We ran PBEsol calculations in VASP for 10 crystals of space group P3m1 that contain iodine. The table shows the resulting band gap, effective electron mass and formation energy.

| crystal | band gap (eV) | electron mass (mₑ) | formation energy (eV/atom) |
|---|---|---|---|
| Ca2AsI | 1.8 | 0.72 | -1.44 |
| Cu2AuI3 | 0.5 | 0.10 | -0.19 |
| Ag2PbAsI | 0.3 | 0.11 | -0.11 |
| Ca2SbI | 1.5 | 0.66 | -1.30 |
| MgZnPI | 0.8 | 0.19 | -0.45 |
| LuCuIN | 1.2 | 0.48 | -0.92 |
| Ca2PI | 1.9 | 0.74 | -1.44 |
| Ba2SbI | 1.4 | 0.71 | -1.39 |
| LuCuPI | 1.3 | 0.44 | -0.63 |
| LiCuIBr | 1.7 | 0.22 | -0.94 |

Among the entries, 3 contain calcium. Their formation energy averages -1.39 eV/atom, while the other crystals average -0.66 eV/atom. The effective electron mass and the formation energy tend to move in opposite directions. An example against the trend: Ag2PbAsI has an effective electron mass of 0.11 mₑ, Cu2AuI3 one of 0.10 mₑ. The formation energy of Ag2PbAsI is -0.11 eV/atom, which is higher than -0.19 eV/atom for Cu2AuI3.